Calculated substitution energy, change in volume per atom, density of states near the Fermi level and distance to the site's neighbours across indium-doped crystals

Here are 15 indium-doped crystals with their substitution energy, change in volume per atom, density of states near the Fermi level and distance to the site's neighbours. None of these numbers were measured. They come from PBEsol calculations run in VASP.

```
crystal     crystal structure                      defect  substitution energy (eV)  change in volume (%)  DOS within 0.4 eV of the Fermi level (states/eV per atom)  mean distance to neighbours (Å)
BaLaCuBO5                P4bm  In-doped, cell of 36 atoms                     −1.04                   3.0                                                      0.045                             2.07
Hg2TeS                    R3m  In-doped, cell of 28 atoms                     −0.51                   0.8                                                      0.102                             2.70
ZnAu2SnTe4              I-42m  In-doped, cell of 32 atoms                     −0.48                  −0.4                                                      0.262                             2.81
Si3Pb                   P-4m2  In-doped, cell of 32 atoms                     −0.22                  −0.5                                                      0.196                             2.55
GaBi              zinc blende  In-doped, cell of 32 atoms                      0.07                   1.2                                                      0.114                             2.88
LiCdC12                P6/mmm  In-doped, cell of 56 atoms                      0.57                  −4.5                                                      0.176                             3.51
MgZn2                P6_3/mmc  In-doped, cell of 36 atoms                      0.69                   0.8                                                      0.268                             3.07
ZnAl2                   P-3m1  In-doped, cell of 24 atoms                      0.73                   2.6                                                      0.381                             2.90
CaSi2                    R-3m  In-doped, cell of 24 atoms                      0.76                   3.0                                                      0.177                             2.53
MgCu4Sn                 F-43m  In-doped, cell of 24 atoms                      0.80                   1.1                                                      0.179                             2.96
Nb3Ga                   Pm-3n  In-doped, cell of 32 atoms                      0.83                   1.1                                                      1.232                             2.93
Ti3GeC2              P6_3/mmc  In-doped, cell of 48 atoms                      0.84                   1.1                                                      0.297                             2.94
TiSi2                    Cmcm  In-doped, cell of 30 atoms                      1.56                   2.3                                                      0.287                             2.81
ZrCuSi2                P4/nmm  In-doped, cell of 32 atoms                      1.70                   1.9                                                      0.388                             2.59
ScAuSi                  P-6m2  In-doped, cell of 24 atoms                      1.99                   1.6                                                      0.390                             2.61
```

- At the top for density of states near the Fermi level stands In-doped Nb3Ga, with 1.232 states/eV per atom. At the bottom stands In-doped BaLaCuBO5, with 0.045 states/eV per atom.
- The density of states near the Fermi level and the substitution energy tend to rise together. Where the density of states near the Fermi level is higher, the substitution energy is usually higher too.
- The tendency does not hold for In-doped ZnAu2SnTe4 and In-doped LiCdC12. With 0.262 states/eV per atom against 0.176 states/eV per atom, In-doped ZnAu2SnTe4 has the higher density of states near the Fermi level, but with −0.48 eV against 0.57 eV, its substitution energy is lower.